For 11 crystals of two elements we calculated the maximum atomic spin moment and Fermi velocity with PBE, using Quantum ESPRESSO 7.5, and the results are collected in the table below.

```
crystal    structure  max. spin moment of an atom (μB)  mean Fermi velocity (×10⁵ m/s)
InNi3     Cu3Au type                               0.3                           2.287
Ni3Ir           R-3m                               0.7                           2.296
NiPd3     Cu3Au type                               0.9                           2.535
TiS      zinc blende                               0.6                           2.545
FePd3          Fm-3m                               3.4                           3.034
CoPd          P4/mmm                               2.0                           3.116
FeCo2          P-3m1                               2.5                           3.174
CoSe       NiAs type                               0.7                           3.368
FeRu            Cmmm                               2.8                           3.587
MnAl          P4/mmm                               2.4                           4.638
MnPd            R-3m                               3.8                           4.939
```

There is a general tendency for the Fermi velocity to be higher where the maximum atomic spin moment is larger. FePd3 and CoSe run against this tendency. Although the maximum atomic spin moment of FePd3 is larger, 3.4 μB as against 0.7 μB, its Fermi velocity (3.034 ×10⁵ m/s) is lower than that of CoSe (3.368 ×10⁵ m/s).